## A table of distance to the site's neighbours, change in volume per atom and maximum gap near the Fermi level for arsenic-doped crystals

The table below lists the distance to the site's neighbours, change in volume per atom and maximum gap near the Fermi level of 10 arsenic-doped crystals, all calculated with PBE in VASP.

```
crystal,crystal structure,defect,mean distance to neighbours (Å),change in volume (%),max. gap near the Fermi level (eV)
Zn2SeS,R3m,"As-doped, cell of 28 atoms",2.4115,-0.12,1.124
MgHgS2,R3m,"As-doped, cell of 28 atoms",2.5930,1.11,0.641
C,diamond,"As-doped, cell of 54 atoms",1.7861,4.05,3.742
Cd2TeSe,P-4m2,"As-doped, cell of 32 atoms",2.6280,-0.30,0.289
Si5Ge2C,I-4,"As-doped, cell of 32 atoms",2.4140,0.12,0.249
PbSe,rock salt,"As-doped, cell of 32 atoms",3.0377,-0.74,0.251
MgCd2S3,I-4m2,"As-doped, cell of 30 atoms",2.6286,1.00,1.217
SiO2,P6_322,"As-doped, cell of 36 atoms",2.2740,2.17,2.272
CaBe2CS,P3m1,"As-doped, +1.2% biaxial strain in the (0001) plane, cell of 30 atoms",2.2720,0.76,1.125
ZnCdSeS,I2_12_12_1,"As-doped, cell of 32 atoms",2.5315,0.74,0.542
```

Looking down the column, As-doped C has the largest maximum gap near the Fermi level in the table (3.742 eV), while As-doped Si5Ge2C has the smallest (0.249 eV). Next, compare change in volume per atom and maximum gap near the Fermi level. In this table, a larger change in volume per atom usually goes along with a larger maximum gap near the Fermi level. Not every pair follows it. Compare As-doped MgHgS2 and As-doped CaBe2CS: the change in volume per atom of As-doped MgHgS2 is 1.11 %, that of As-doped CaBe2CS is 0.76 %, but for the maximum gap near the Fermi level we find 0.641 eV for As-doped MgHgS2 and 1.125 eV for As-doped CaBe2CS, so the maximum gap near the Fermi level of As-doped MgHgS2 is smaller. Splitting the table into two groups helps. Those that contain selenium, 4 crystals in all, average 0.551 eV in maximum gap near the Fermi level, compared with 1.541 eV for the rest.